Distance to the site's neighbours, maximum gap near the Fermi level and change in volume per atom across a set of point defects in crystals that contain germanium

Using GPAW at the PBE level, we computed the distance to the site's neighbours, maximum gap near the Fermi level and change in volume per atom of 10 point defects in crystals that contain germanium. The table collects these results.

| crystal | crystal structure | defect | mean distance to neighbours (Å) | max. gap near the Fermi level (eV) | change in volume (%) |
|---|---|---|---|---|---|
| SiGeO4 | C2 | 12.5% N | 1.71 | 1.8 | 0.0 |
| GeSnO4 | I4_1md | 16.7% Sb | 2.03 | 0.4 | 1.1 |
| Si4GeC5 | I-4m2 | Sb-doped, cell of 50 atoms | 2.08 | 1.4 | 1.0 |
| GeSiC2 | P-4m2 | Sb-doped, cell of 32 atoms | 2.10 | 1.4 | 1.7 |
| SiGe5 | Imm2 | 20% B | 2.15 | 0.2 | −3.0 |
| Si7Ge3 | R3m | P-doped, cell of 30 atoms | 2.35 | 0.4 | −1.1 |
| SiGe | zinc blende | 12.5% Ga | 2.45 | 0.3 | 1.1 |
| Si5Ge3 | Cm | 8.33% Al | 2.46 | 0.6 | 0.3 |
| Si2Ge | Cm | Sn-doped, cell of 24 atoms | 2.56 | 0.3 | 2.6 |
| Si5Ge | P-3m1 | Sb-doped, cell of 36 atoms | 2.58 | 0.5 | 0.9 |

The change in volume per atom is largest for Sn-doped Si2Ge, at 2.6 %, and smallest for SiGe5 with 20% B, at −3.0 %. We looked for a link between the distance to the site's neighbours and the change in volume per atom in this table and found none that is clear.